For 10 crystals that contain sulfur, the band gap and formation energy listed here come from calculations with PBEsol, carried out in ABINIT.

```
crystal           band gap (eV)  formation energy (eV/atom)
BaS3 (P-42_1m)             1.29                       -1.15
GeSnTeS (P4/mmm)           0.00                       -0.19
LiVCu2S4 (P-42m)           0.95                       -0.79
ZnCdSeS (R3m)              0.56                       -0.61
Cs2HgS2 (Pbam)             2.21                       -0.89
Sn2SeS (Pmm2)              0.00                       -0.45
CdS (NiAs type)            0.63                       -0.51
Cs2KLa3S6 (C2/m)           2.44                       -1.92
VSnS4 (Cmmm)               0.00                       -0.48
PtS2 (Pnnm)                0.00                       -0.23
```

The 3 crystals in the table that contain tin have a mean band gap of 0.00 eV, compared with 1.15 eV for the rest. There is a general trend linking the two properties. Crystals whose band gap is larger mostly have a formation energy that is lower. Not every crystal follows suit. Although Cs2HgS2 exceeds BaS3 in band gap, with 2.21 eV against 1.29 eV, its formation energy of -0.89 eV/atom is higher than that of BaS3, which is -1.15 eV/atom.